Using GPAW 26.7.0 with PBE, the distance to the site's neighbours, change in volume per atom and gap between filled and empty levels were calculated for 6 point defects in crystals that contain silicon, and the results are collected below.

| crystal | crystal structure | defect | mean distance to neighbours (Å) | change in volume (%) | gap between filled and empty levels (eV) |
|---|---|---|---|---|---|
| SiC7 | P-42m | Ge-doped, −1% biaxial strain in the (001) plane, cell of 32 atoms | 1.8143 | 0.6 | 2.39 |
| SiSnC2 | I-42d | Pb-doped, cell of 32 atoms | 2.2620 | 0.8 | 1.33 |
| Si3GeO8 | Cmmm | 12.5% N | 1.8484 | 1.5 | 0.68 |
| Si3Ge | P3m1 | Al-doped, cell of 48 atoms | 2.4430 | 0.6 | 0.00 |
| VCoSi | half-Heusler | 25% Ti | 2.4153 | 2.0 | 0.00 |
| Si5SnC6 | Cm | B-doped, cell of 24 atoms | 2.0018 | 1.6 | 0.00 |

- The 3 crystals that contain carbon have a mean gap between filled and empty levels of 1.24 eV, compared with 0.23 eV for the rest.
- In general, the distance to the site's neighbours is smaller where the gap between filled and empty levels is larger, although the trend is not strict.
- Pb-doped SiSnC2 and Si3GeO8 with 12.5% N run against this tendency. The gap between filled and empty levels of Pb-doped SiSnC2 is larger (1.33 eV against 0.68 eV), yet its distance to the site's neighbours is larger (2.2620 Å against 1.8484 Å).